Computed defect formation energy, maximum shift of a host atom and maximum gap near the Fermi level for point defects in crystals that contain silicon

The table below lists the defect formation energy, maximum shift of a host atom and maximum gap near the Fermi level of 9 point defects in crystals that contain silicon, calculated with PBEsol in VASP 6.6.1.

```
crystal,crystal structure,defect,defect formation energy (eV),max. shift of a host atom (Å),max. gap near the Fermi level (eV)
Si2GeN4,P2_1/m,"O interstitial, cell of 29 atoms",1.22,0.2,3.44
SiB3,Imma,"B interstitial, cell of 33 atoms",3.46,1.3,0.64
TiSiC2,P6_3mc,"Ti vacancy, cell of 31 atoms",4.09,1.4,0.35
SiGe2SnO8,P2,"Si-on-Ge antisite (site 1 of 2), cell of 24 atoms",-2.81,0.1,2.21
Hf3Si3N8,R3,"Cu interstitial, cell of 29 atoms",3.34,0.2,2.44
Si2GeO6,C2,"O vacancy (site 2 of 3), cell of 35 atoms",5.44,0.6,4.27
Si7SnC8,Pm,"Li interstitial, cell of 33 atoms",2.06,0.1,1.26
SiGe3,R-3m,"Ge-on-Si antisite, cell of 32 atoms",-0.05,0.0,0.21
SnSiO4,P-42_1m,"Sn-on-Si antisite, cell of 24 atoms",3.65,0.2,2.24
```

The values in the table reveal no clear connection between maximum gap near the Fermi level and defect formation energy. Although the maximum gap near the Fermi level of the Si-on-Ge antisite in SiGe2SnO8 (2.21 eV) is close to that of the Sn-on-Si antisite in SnSiO4 (2.24 eV), their defect formation energy differs clearly: −2.81 eV against 3.65 eV. The defect energies are for neutral defects, with atoms exchanged against the pure elements.